Calculations with LAK, carried out in VASP, give the formation energy, mean nearest-neighbour distance and density of the 19 crystals that contain nickel listed below. Unlike the other columns, the mean atomic mass is not calculated but follows directly from the formula.

| crystal | structure | formation energy (eV/atom) | mean atomic mass (u) | mean nearest-neighbour distance (Å) | density (g/cm³) |
|---|---|---|---|---|---|
| NiPt2Ru | P4/mmm | 0.0635 | 137.48 | 2.714 | 15.947 |
| TiNiSi2 | P4/mmm | -0.3663 | 40.68 | 2.604 | 5.259 |
| TiNiSi | half-Heusler | -0.6805 | 44.88 | 2.424 | 5.101 |
| Al4Ni3Pt | Cmmm | -0.7017 | 59.89 | 2.524 | 7.823 |
| FeNi3 | Cu3Au type | -0.1325 | 57.98 | 2.532 | 8.391 |
| LiZr2InNi | Cmmm | -0.2079 | 72.58 | 2.694 | 6.319 |
| NiIrGe2 | Pmc2_1 | -0.2604 | 99.04 | 2.428 | 10.947 |
| Ti2NiMo | Heusler | -0.2363 | 62.59 | 2.696 | 6.892 |
| Ni3PtSi8 | Pm-3m | -0.1997 | 49.65 | 2.371 | 5.893 |
| NiRu3Si8 | Pm-3m | -0.1877 | 48.88 | 2.344 | 5.562 |
| NiPdSi2 | Pmc2_1 | -0.3048 | 55.32 | 2.353 | 6.687 |
| CoNi2RuSi8 | P2/m | -0.2053 | 41.84 | 2.328 | 5.145 |
| ZrNiSi2 | P4/mmm | -0.3180 | 51.52 | 2.733 | 5.810 |
| InNi2Au | P4/mmm | -0.0117 | 107.29 | 2.744 | 11.668 |
| HfNiSi | half-Heusler | -0.7262 | 88.42 | 2.512 | 9.021 |
| TiAl2Ni | P4/mmm | -0.5489 | 40.13 | 2.585 | 4.695 |
| CaNi2Ge2 | I4/mmm | -0.4436 | 60.54 | 2.540 | 5.922 |
| HfNiSn | half-Heusler | -0.5388 | 118.63 | 2.668 | 10.101 |
| Al3Ni2Rh | P-3m1 | -0.7443 | 50.21 | 2.527 | 6.569 |

No clear relation between formation energy and density appears in this table.